### Calculated band gap, ionisation energy and electron affinity of films with (10-10) faces

Below are 11 films with (10-10) faces with their band gap, ionisation energy and electron affinity. Each value was computed in the unnamed plane-wave code at the r2SCAN level.

<table>
<tr><th>crystal</th><th>crystal structure</th><th>film</th><th>band gap (eV)</th><th>ionisation energy (eV)</th><th>electron affinity (eV)</th></tr>
<tr><td>H4NF(10-10)</td><td>P6_3mc</td><td>3.8 Å</td><td>6.455</td><td>6.97</td><td>0.513</td></tr>
<tr><td>Li2HCl(10-10)</td><td>R-3m</td><td>6.7 Å</td><td>3.725</td><td>5.15</td><td>1.422</td></tr>
<tr><td>GeC(10-10)</td><td>wurtzite</td><td>14.1 Å, H-capped</td><td>2.875</td><td>4.44</td><td>1.562</td></tr>
<tr><td>SiC(10-10)</td><td>wurtzite</td><td>13.3 Å, H-capped</td><td>2.990</td><td>5.11</td><td>2.118</td></tr>
<tr><td>AlN(10-10)</td><td>wurtzite</td><td>13.6 Å</td><td>3.230</td><td>5.80</td><td>2.566</td></tr>
<tr><td>SrNiO3(10-10)</td><td>P6_3mc</td><td>13.9 Å</td><td>1.629</td><td>4.47</td><td>2.845</td></tr>
<tr><td>MgZnO2(10-10)</td><td>R-3m</td><td>4.3 Å</td><td>1.229</td><td>4.14</td><td>2.915</td></tr>
<tr><td>Ge(10-10)</td><td>P6_3/mmc</td><td>13.9 Å, H-capped</td><td>0.838</td><td>4.39</td><td>3.550</td></tr>
<tr><td>AlAgO2(10-10)</td><td>P6_3/mmc</td><td>12.5 Å</td><td>1.497</td><td>5.36</td><td>3.865</td></tr>
<tr><td>CdSe(10-10)</td><td>wurtzite</td><td>7.6 Å</td><td>1.741</td><td>5.96</td><td>4.220</td></tr>
<tr><td>SiO2(10-10)</td><td>P3_121</td><td>11.6 Å</td><td>3.224</td><td>7.63</td><td>4.408</td></tr>
</table>

In most cases, where the band gap is larger, the ionisation energy is higher. The trend fails for Li2HCl(10-10) against CdSe(10-10). Band gap: 3.725 eV and 1.741 eV. Ionisation energy: 5.15 eV and 5.96 eV. The ionisation energy of Li2HCl(10-10) is lower despite the larger band gap. The ionisation energy is highest for SiO2(10-10) and lowest for MgZnO2(10-10). The two values are 7.63 eV and 4.14 eV.